Table of calculated gap between filled and empty levels and defect formation energy for point defects in crystals that contain germanium

Listed below are 9 point defects in crystals that contain germanium together with their gap between filled and empty levels and defect formation energy. Each value is the result of a PBE calculation performed in VASP.

```
crystal      crystal structure                                                                                    defect  gap between filled and empty levels (eV)  defect formation energy (eV)
CaGe2O5                    P-1                                                Ge vacancy (site 3 of 3), cell of 31 atoms                                      0.00                          10.8
Mg2SiGeO6                   R3                                                       Mg-on-Si antisite, cell of 40 atoms                                      0.00                           5.5
Si3Ge4Sn                  P3m1                                                Si vacancy (site 1 of 6), cell of 47 atoms                                      0.00                           2.3
Ge5SnN8                     Pm                                                 N vacancy (site 4 of 8), cell of 27 atoms                                      0.00                           2.2
Ge2SeS                       –                                                       Se vacancy, sheet, cell of 31 atoms                                      0.98                           1.9
GeP                          –                                         Ge vacancy (site 3 of 3), sheet, cell of 35 atoms                                      0.29                           1.6
SiGe2Sn3N8                Imm2                                                       Sn-on-Ge antisite, cell of 28 atoms                                      0.79                           0.4
Cs4TiGeCl12               R-3m                                                          O interstitial, cell of 37 atoms                                      2.08                           0.3
Si7Ge                    P-4m2  Ge-on-Si antisite (site 2 of 4), −3% biaxial strain in the (001) plane, cell of 32 atoms                                      0.24                          -0.1
```

Across the table, the defect formation energy tends to decrease as the gap between filled and empty levels increases, though not in every case. The tendency does not hold for the Se vacancy in Ge2SeS and the Ge-on-Si antisite in Si7Ge: with 0.98 eV the gap between filled and empty levels of the Se vacancy in Ge2SeS is larger than the 0.24 eV of the Ge-on-Si antisite in Si7Ge, while the defect formation energy of the Se vacancy in Ge2SeS, 1.9 eV, is higher than that of the Ge-on-Si antisite in Si7Ge, -0.1 eV. Only neutral defects are considered, and the energies refer to exchange of atoms with the pure elements.